**Band gaps across crystals that contain cadmium**

Calculations with revPBE, run in GPAW, supply the band gaps of the 8 crystals that contain cadmium in the table. All calculations start from structures that PBEsol had already relaxed. The calculations play no part in the mean atomic mass, which the formula already gives.

| crystal | structure | band gap (eV) | mean atomic mass (u) |
|---|---|---|---|
| Mg2Cd4Te5Se | Pmm2 | 1.253 | 101.3 |
| In2CdSe4 | Aem2 | 0.848 | 94.0 |
| Na2CdSnSe4 | C2/m | 0.210 | 74.1 |
| MgCd3Se2S2 | Amm2 | 1.328 | 72.9 |
| Zn2Cd2SeS3 | Fmm2 | 1.411 | 66.3 |
| CdCuO2 | P4/nmm | 0.000 | 52.0 |
| Zn2CdO3 | P6_3mc | 0.209 | 48.5 |
| MgGa3InCdO8 | R3m | 2.025 | 42.0 |

The band gap and the mean atomic mass show no clear relation in this table. A mean band gap of 1.535 eV characterizes the 3 crystals that contain magnesium, while the remaining crystals average 0.536 eV. Of all entries, MgGa3InCdO8 shows the largest band gap (2.025 eV), while CdCuO2 shows the smallest (0.000 eV). With almost equal band gap (0.210 eV for Na2CdSnSe4, 0.209 eV for Zn2CdO3), the two crystals still reach quite different values of mean atomic mass, 74.1 u and 48.5 u.